Below are the band gap and mean nearest-neighbour distance of 9 crystals of space group P3m1. They were calculated with SIESTA 5.4.2, using RPBE.

```
crystal,band gap (eV),mean nearest-neighbour distance (Å)
InNiCu,0.000,2.61
In2SbP,0.000,2.70
Ga3AlAs4,0.307,2.53
AlBN2,4.326,1.66
Ga2SbP,0.000,2.51
Al2SbP,0.245,2.49
Al5NiCuPt2,0.000,2.51
B2SbP,0.509,2.07
Ba2SrTi3O9,2.646,2.05
```

Band gap and mean nearest-neighbour distance tended to move in opposite directions: where the band gap was larger, the mean nearest-neighbour distance was mostly smaller. Ga3AlAs4 and Ga2SbP did not follow this tendency. Ga3AlAs4 had the larger band gap of the two (0.307 eV against 0.000 eV), but its mean nearest-neighbour distance of 2.53 Å was larger than the 2.51 Å of Ga2SbP.